**Comparing crystals of three elements by density, mean nearest-neighbour distance and density of states at the Fermi level**

Using optB88-vdW in Quantum ESPRESSO, we calculated the density, mean nearest-neighbour distance and density of states at the Fermi level of 6 crystals of three elements, and the results are collected in the table below. The mean atomic mass in the table is not a calculated result, but follows directly from each formula.

```
crystal	mean atomic mass (u)	density (g/cm³)	mean nearest-neighbour distance (Å)	DOS at the Fermi level (states/eV per atom)
Li2InPd (F-43m)	58.8	6.00	2.76	0.38
Li2GaPd (F-43m)	47.5	5.61	2.63	0.37
AlInC (half-Heusler)	51.3	5.04	2.54	0.30
ZnAlC (half-Heusler)	34.8	4.62	2.30	0.55
Li2AlPd (F-43m)	36.8	4.33	2.64	0.38
AlGaC (half-Heusler)	36.2	4.25	2.40	0.31
```

Li2InPd has the largest mean nearest-neighbour distance in the table, 2.76 Å, and ZnAlC the smallest mean nearest-neighbour distance, 2.30 Å. As a loose trend, the mean atomic mass is higher in those crystals whose mean nearest-neighbour distance is larger.

The comparison of Li2AlPd with AlInC goes against the trend. With 2.64 Å to 2.54 Å, Li2AlPd has the larger mean nearest-neighbour distance, but with 36.8 u to 51.3 u, its mean atomic mass is the lower of the two. Although Li2GaPd and Li2AlPd barely differ in mean nearest-neighbour distance (2.63 Å and 2.64 Å), their mean atomic mass is clearly different (47.5 u and 36.8 u). Swapping one element for those below it in its group does not change the mean nearest-neighbour distance in one direction: Li2AlPd 2.64 Å, Li2GaPd 2.63 Å, Li2InPd 2.76 Å.